Results for crystals that contain iron: volume per atom and density

We calculate the volume per atom and density of 9 crystals that contain iron with MACE-MPA-0 in MACE, and the table below gives the results. The mean atomic mass does not come from the calculations: it follows from the formula.

| crystal | structure | volume per atom (Å³) | mean atomic mass (u) | density (g/cm³) |
|---|---|---|---|---|
| YFeNi3Pt | P-6m2 | 14.9 | 86.0 | 9.553 |
| TiFeO3 | R-3 | 11.1 | 30.3 | 4.557 |
| Fe5Co | Cmmm | 11.8 | 56.4 | 7.937 |
| FeGe | zinc blende | 20.0 | 64.2 | 5.324 |
| CaFeF4 | I4/mcm | 13.3 | 28.7 | 3.579 |
| Fe2CoCuB4 | Imm2 | 7.9 | 34.7 | 7.299 |
| Ga2FeWGe2 | P-4m2 | 15.6 | 87.4 | 9.298 |
| FeNiSn2 | P6/mmm | 17.7 | 88.0 | 8.273 |
| FeNi | P4mm | 11.5 | 57.3 | 8.302 |

Crystals with a higher mean atomic mass mostly have a larger volume per atom as well. Fe2CoCuB4 and CaFeF4 go against this tendency. The mean atomic mass of Fe2CoCuB4 is higher (34.7 u against 28.7 u), yet its volume per atom is smaller (7.9 Å³ against 13.3 Å³). A second exception involves Ga2FeWGe2 and FeGe: Ga2FeWGe2 has the higher mean atomic mass (87.4 u against 64.2 u), yet its volume per atom is smaller than that of FeGe (15.6 Å³ against 20.0 Å³).